## Calculated formation energy, volume per atom and effective electron mass of crystals that contain mercury

Calculations with r2SCAN in VASP gave the formation energy, volume per atom and effective electron mass of 16 crystals that contain mercury, which are collected in the table below.

```
crystal,structure,formation energy (eV/atom),volume per atom (Å³),electron mass (mₑ)
TiCu2HgS4,I-42m,-0.72,20.196,0.7
Be5HgTe6,Cm,-0.39,24.518,0.4
HgPb3Se2S2,Cm,-0.44,32.841,0.3
Ga2HgS4,Aem2,-0.65,22.809,0.2
Mg3Zn4HgS8,R3m,-1.11,21.424,0.2
Zn5HgS6,P3m1,-0.83,20.540,0.2
In2HgS4,I-4,-0.60,26.199,0.2
Hg2PbTe2Se,Cm,-0.28,33.865,0.2
Mg2BeCd2HgSe6,Pm,-0.89,25.881,0.2
HgPbSe2,P3m1,-0.32,34.348,0.1
Zn2CdHgS4,P3m1,-0.70,22.546,0.1
Mg3Hg2Se5,I-4m2,-0.97,27.537,0.1
Cd5HgSe2S4,P3m1,-0.68,26.757,0.1
MgHg2PbTe4,R3m,-0.41,37.851,0.1
Zn3HgSe4,Cm,-0.67,24.351,0.1
AlCdAgHgTe4,I-4,-0.41,32.987,0.1
```

A larger volume per atom was usually found in the crystals whose formation energy was higher. This tendency did not hold for Ga2HgS4 and Mg3Hg2Se5. Although Ga2HgS4 had the higher formation energy (−0.65 eV/atom against −0.97 eV/atom), its volume per atom of 22.809 Å³ was smaller than the 27.537 Å³ of Mg3Hg2Se5. Splitting the table gave a mean volume per atom of 34.726 Å³ for the 4 crystals that contain lead and of 24.645 Å³ for the others. The volume per atom ranged from 20.196 Å³ for TiCu2HgS4 to 37.851 Å³ for MgHg2PbTe4.

It should be kept in mind that calculations of this kind did not establish that each crystal could be prepared, and some existed only in theory.